Table of mean nearest-neighbour distance, transverse speed of sound, minimum optical phonon frequency and Poisson's ratio for crystals that contain gallium

This table covers 11 crystals that contain gallium. For each crystal it gives mean nearest-neighbour distance, transverse speed of sound, minimum optical phonon frequency and Poisson's ratio, as calculated with SevenNet-0+D3(BJ) in SevenNet.

```
crystal     structure  mean nearest-neighbour distance (Å)  transverse speed of sound (km/s)  min. optical phonon at Γ (cm⁻¹)  Poisson's ratio
AlGaIn2Sb4        R3m                               2.7212                             1.539                            28.08            0.372
Al2GaInSe6         R3                               2.5350                             1.892                            43.73            0.385
Mg2GaAgSe4      I-42m                               2.4861                             1.767                            37.56            0.374
AlGaSe3            Cm                               2.4433                             1.951                            50.86            0.349
AlGa4As4P         R3m                               2.4225                             2.456                            41.70            0.319
AlGa3In2P6       P3m1                               2.3873                             2.535                            34.93            0.342
Y2AlGaO6           R3                               1.9757                             3.709                           108.88            0.274
AlGaSbN3           Cc                               1.9077                             3.259                           104.46            0.298
GaInCu2O4        Pmma                               1.9066                             2.412                            31.61            0.384
AlGaCu2O4        C2/m                               1.8871                             3.196                            83.12            0.347
LuAl2GaO6        C2/m                               1.8496                             3.650                            97.21            0.285
```

The table shows a tendency. As the transverse speed of sound grows, the Poisson's ratio mostly falls. The tendency fails for Al2GaInSe6 and AlGaIn2Sb4. The transverse speed of sound is 1.892 km/s for Al2GaInSe6 and 1.539 km/s for AlGaIn2Sb4. The Poisson's ratio is 0.385 for Al2GaInSe6 and 0.372 for AlGaIn2Sb4, so that of Al2GaInSe6 is higher.